Listed in this table are 12 crystals that contain manganese, together with their volume per atom, elastic constant C44, shear modulus and elastic constant C12. All values were calculated with PET-OMat-S using UPET.

```json
[
  {"crystal": "MnFe3Ni2Pd2 (P4mm)", "volume per atom (Å³)": 12.775, "C44 (GPa)": 99, "shear modulus (GPa)": 72, "C12 (GPa)": 13},
  {"crystal": "La3MnBr3 (Pm-3m)", "volume per atom (Å³)": 31.908, "C44 (GPa)": 14, "shear modulus (GPa)": 20, "C12 (GPa)": 17},
  {"crystal": "Mn2TeSe (P3m1)", "volume per atom (Å³)": 28.960, "C44 (GPa)": 11, "shear modulus (GPa)": 12, "C12 (GPa)": 28},
  {"crystal": "MnSe (wurtzite)", "volume per atom (Å³)": 26.148, "C44 (GPa)": 15, "shear modulus (GPa)": 17, "C12 (GPa)": 32},
  {"crystal": "MnAl9CdMo (P-6m2)", "volume per atom (Å³)": 16.768, "C44 (GPa)": 2, "shear modulus (GPa)": 11, "C12 (GPa)": 72},
  {"crystal": "Mn2Co5Pt3 (P3m1)", "volume per atom (Å³)": 12.595, "C44 (GPa)": 31, "shear modulus (GPa)": 67, "C12 (GPa)": 99},
  {"crystal": "Mn3In2Co3 (P-4m2)", "volume per atom (Å³)": 14.298, "C44 (GPa)": 75, "shear modulus (GPa)": 36, "C12 (GPa)": 107},
  {"crystal": "Zr2MnAl (Heusler)", "volume per atom (Å³)": 17.857, "C44 (GPa)": 38, "shear modulus (GPa)": 33, "C12 (GPa)": 107},
  {"crystal": "Ti2MnRh (P4/mmm)", "volume per atom (Å³)": 13.997, "C44 (GPa)": 64, "shear modulus (GPa)": 79, "C12 (GPa)": 111},
  {"crystal": "MnCo6Ni5 (P3m1)", "volume per atom (Å³)": 10.786, "C44 (GPa)": 74, "shear modulus (GPa)": 92, "C12 (GPa)": 112},
  {"crystal": "Na2Ta3MnO8 (R3m)", "volume per atom (Å³)": 12.999, "C44 (GPa)": 28, "shear modulus (GPa)": 33, "C12 (GPa)": 118},
  {"crystal": "Mn2CoCuSn2 (P-6m2)", "volume per atom (Å³)": 15.421, "C44 (GPa)": 24, "shear modulus (GPa)": 14, "C12 (GPa)": 135}
]
```

The volume per atom ranges from 10.786 Å³ for MnCo6Ni5 to 31.908 Å³ for La3MnBr3. Crystals with a larger volume per atom tend, on the whole, to have a lower shear modulus. Compare La3MnBr3 and MnAl9CdMo: the volume per atom is larger for La3MnBr3 (31.908 Å³ against 16.768 Å³), whereas the shear modulus of La3MnBr3 is higher (20 GPa against 11 GPa). This does not follow the tendency.